We calculated the volume per atom and density of 16 crystals of the Cu3Au type with PBE. The runs were done in VASP 6.6.1. The table below collects the results.

| crystal | volume per atom (Å³) | density (g/cm³) |
|---|---|---|
| Mg3In | 22.80 | 3.422 |
| Hf3Ag | 20.81 | 12.832 |
| CuMo3 | 14.77 | 9.879 |
| Fe3Ni | 11.59 | 8.100 |
| MgIn3 | 25.38 | 6.033 |
| Cu3Si | 12.11 | 7.501 |
| Li3Fe | 15.30 | 2.080 |
| AgAu3 | 17.85 | 16.255 |
| Ti3Ni | 15.23 | 5.513 |
| LiAl3 | 16.30 | 2.239 |
| Li3Cu | 15.25 | 2.296 |
| Ga3Pb | 22.81 | 7.577 |
| CoRu3 | 12.99 | 11.570 |
| InSn3 | 27.95 | 6.995 |
| Pt3Ir | 15.33 | 21.056 |
| Ta3Ag | 17.99 | 15.016 |

The volume per atom reaches its maximum of 27.95 Å³ for InSn3. Its minimum, 11.59 Å³, belongs to Fe3Ni. No systematic dependence of the density on the volume per atom appears in these data. We obtain density as mean atomic mass over volume per atom. A factor of 1.6605 converts u/Å³ to g/cm³. The mean volume per atom is 25.38 Å³ over the 3 crystals that contain indium. It is 16.03 Å³ over the remaining crystals. A similar volume per atom does not imply a similar density here. Li3Fe and Pt3Ir have volumes per atom of 15.30 Å³ and 15.33 Å³ but densities of 2.080 g/cm³ and 21.056 g/cm³.